## Results for crystals that contain scandium: shear moduli

This table holds calculated shear moduli for 12 crystals that contain scandium. The calculations were done in SIESTA at the PW91 level. The mean atomic mass is given by the formula of each crystal and was not computed.

<table>
<tr><th>crystal</th><th>structure</th><th>mean atomic mass (u)</th><th>shear modulus (GPa)</th></tr>
<tr><td>ScH2F</td><td>P4/mmm</td><td>16.5</td><td>28</td></tr>
<tr><td>ScAlO3</td><td>R3c</td><td>24.0</td><td>101</td></tr>
<tr><td>Sc2AlN3</td><td>P-3m1</td><td>26.5</td><td>145</td></tr>
<tr><td>YSc2N3</td><td>I4/mmm</td><td>36.8</td><td>134</td></tr>
<tr><td>Sc2PCl3</td><td>P4/mmm</td><td>37.9</td><td>35</td></tr>
<tr><td>Sc2InN3</td><td>I4/mmm</td><td>41.1</td><td>123</td></tr>
<tr><td>Sc2InN3</td><td>P-3m1</td><td>41.1</td><td>113</td></tr>
<tr><td>ScInO3</td><td>R3c</td><td>41.6</td><td>67</td></tr>
<tr><td>ScV2BrN2</td><td>P-6m2</td><td>42.5</td><td>59</td></tr>
<tr><td>ScInN2</td><td>R-3m</td><td>46.9</td><td>104</td></tr>
<tr><td>ScInN2</td><td>P4/mmm</td><td>46.9</td><td>113</td></tr>
<tr><td>ScIn3</td><td>Cu3Au type</td><td>97.4</td><td>21</td></tr>
</table>

For this set of crystals, the shear modulus and the mean atomic mass appear to vary independently of each other.